**Calculated elastic constant C33, elastic constant C11 and bulk modulus of crystals that contain scandium**

Below are 9 crystals that contain scandium with their elastic constant C33, elastic constant C11 and bulk modulus, all calculated with SevenNet-l3i5 using SevenNet.

| crystal | structure | C33 (GPa) | C11 (GPa) | bulk modulus (GPa) |
|---|---|---|---|---|
| Sc3Al4GaO12 | R3 | 282 | 361.7 | 192 |
| Ba2ScBiO6 | P4/mmm | 205 | 226.1 | 111 |
| Sc2TaNbFe2Ru2 | P4mm | 142 | 225.9 | 142 |
| ScNbFeRu | P4mm | 147 | 242.5 | 149 |
| ScVCu2 | P4/mmm | 156 | 150.3 | 126 |
| ScZrTaO6 | P4_2nm | 414 | 243.2 | 197 |
| ScCdGe | P6_3mc | 85 | 102.9 | 70 |
| La3ScGe3 | P-6m2 | 42 | 102.8 | 51 |
| YSc2AlO6 | P-6m2 | 225 | 237.3 | 161 |

The bulk modulus ranges from 51 GPa for La3ScGe3 to 197 GPa for ScZrTaO6. As a tendency, the elastic constant C11 is higher where the bulk modulus is higher. The tendency does not hold for Sc2TaNbFe2Ru2 against Ba2ScBiO6. With a bulk modulus of 142 GPa against 111 GPa, Sc2TaNbFe2Ru2 still has an elastic constant C11 of 225.9 GPa, which is lower than the 226.1 GPa of Ba2ScBiO6. Those that contain oxygen, 4 in all, average 165 GPa in bulk modulus. The remaining crystals average 108 GPa.